For 10 crystals that contain germanium we list here the volume per atom, formation energy and density, which were obtained from calculations with MACE-MPA-0, carried out in MACE. Unlike the other columns, the mean atomic mass requires no calculation of this kind, since it is fixed by the formula alone.

| crystal | mean atomic mass (u) | volume per atom (Å³) | formation energy (eV/atom) | density (g/cm³) |
|---|---|---|---|---|
| HfSi2GeO8 (P-1) | 36 | 9.4 | −2.6791 | 6.38 |
| Ti2GePbO6 (I4mm) | 47 | 14.3 | −2.4302 | 5.49 |
| GeSnO4 (P-6m2) | 43 | 25.5 | −1.5123 | 2.77 |
| V4Ni4Si3Ge (Pm) | 50 | 12.4 | −0.5185 | 6.64 |
| TaW2MoSi6Ge2 (I4mm) | 80 | 14.1 | −0.3033 | 9.40 |
| Ta3Si2Ge4 (C2) | 99 | 15.5 | −0.2949 | 10.56 |
| NiPd2RuGe2 (P-6m2) | 86 | 14.1 | −0.2407 | 10.16 |
| Mn3Co2NiGe6 (Cmmm) | 65 | 14.4 | −0.1897 | 7.47 |
| Ge2TeSe (R-3m) | 88 | 24.7 | −0.1549 | 5.91 |
| Si3Ge13 (P3m1) | 64 | 22.9 | 0.0064 | 4.67 |

The formation energy broadly follows the mean atomic mass, so that crystals whose mean atomic mass is higher tend to have a formation energy that is higher too. Compare Ta3Si2Ge4 and Si3Ge13. Although the mean atomic mass of Ta3Si2Ge4 is higher (99 u against 64 u), its formation energy (−0.2949 eV/atom) is lower than the 0.0064 eV/atom of Si3Ge13. A mean formation energy of −2.2072 eV/atom is found for the 3 crystals that contain oxygen, and of −0.2422 eV/atom for the rest. The formation energies range from −2.6791 eV/atom for HfSi2GeO8 up to 0.0064 eV/atom for Si3Ge13.